Here are lattice parameter a, elastic constant C12 and elastic constant C44 for 7 crystals with the rock-salt structure that contain oxygen. All values come from LDA calculations run in CP2K 2026.2.

| crystal | a (Å) | C12 (GPa) | C44 (GPa) |
|---|---|---|---|
| MgO | 4.19 | 91.4 | 157.25 |
| ZnO | 4.23 | 166.4 | 85.66 |
| CuO | 4.15 | 193.0 | 51.52 |
| CdO | 4.67 | 120.4 | 48.03 |
| FeO | 4.19 | 172.2 | 32.29 |
| HgO | 4.80 | 148.0 | 19.59 |
| SnO | 5.00 | 80.3 | 18.88 |

- Of all crystals in the table, SnO has the largest lattice parameter a (5.00 Å) and CuO the smallest lattice parameter a (4.15 Å).
- Elastic constant C12 and lattice parameter a tend to move in opposite directions here: where the elastic constant C12 is higher, the lattice parameter a is mostly smaller.
- Not every pair follows it. For HgO the elastic constant C12 is 148.0 GPa and for MgO it is 91.4 GPa, but the lattice parameter a of HgO (4.80 Å) is larger than that of MgO (4.19 Å).
- In the series ZnO 4.23 Å, CdO 4.67 Å, HgO 4.80 Å, one element moves down its group and the lattice parameter a increases at every step.